Minimum direct gap and electron affinity of films with (001) faces

This table holds calculated minimum direct gap and electron affinity for 6 films with (001) faces. The method was MS2, run in GPAW. The structures were relaxed beforehand with PBEsol.

| crystal | crystal structure | film | minimum direct gap (eV) | electron affinity (eV) |
|---|---|---|---|---|
| TiGeO4(001) | I4_1/a | 10.2 Å | 3.17 | 4.471 |
| Ge(001) | diamond | 5.7 Å, H-capped | 2.30 | 3.079 |
| TiO2(001) | – | 7 Å, O at the surface | 2.25 | 4.351 |
| Al2Ga2GeO8(001) | C2/m | 7.6 Å | 1.65 | 5.272 |
| Ti3S2O4(001) | – | 7 Å, S at the surface | 1.37 | 5.734 |
| Ti3Se2O4(001) | – | 7 Å, Se at the surface | 0.87 | 5.482 |

Crystals with a larger electron affinity tend to have a smaller minimum direct gap. The rule is not strict. TiGeO4(001) is an exception. Its electron affinity is larger than that of Ge(001) (4.471 eV against 3.079 eV). Yet its minimum direct gap is larger: 3.17 eV against 2.30 eV.